### Crystals of space group R3m: mean nearest-neighbour distance, elastic constant C12 and elastic constant C33

SevenNet 0.13.0 calculations with SevenNet-l3i5 give the mean nearest-neighbour distance, elastic constant C12 and elastic constant C33 of the 8 crystals of space group R3m listed here.

| crystal | mean nearest-neighbour distance (Å) | C12 (GPa) | C33 (GPa) |
|---|---|---|---|
| SiC | 1.895 | 142.01 | 442 |
| CoIrRu2Si8 | 2.381 | 132.75 | 296 |
| Hf4CrCN4 | 2.222 | 214.99 | 283 |
| TiNbPb2O6 | 2.117 | 82.56 | 176 |
| Ga5AsP4 | 2.389 | 46.14 | 132 |
| MgZnSe2 | 2.512 | 35.11 | 82 |
| MgHg3Se2S2 | 2.614 | 35.40 | 74 |
| GeSn2C | 2.286 | 64.51 | 41 |

Elastic constant C12 and mean nearest-neighbour distance tend to move in opposite directions across the table. Compared with TiNbPb2O6, CoIrRu2Si8 has a higher elastic constant C12, 132.75 GPa against 82.56 GPa, but a larger mean nearest-neighbour distance, 2.381 Å against 2.117 Å. Extremes of mean nearest-neighbour distance: MgHg3Se2S2 at 2.614 Å and SiC at 1.895 Å.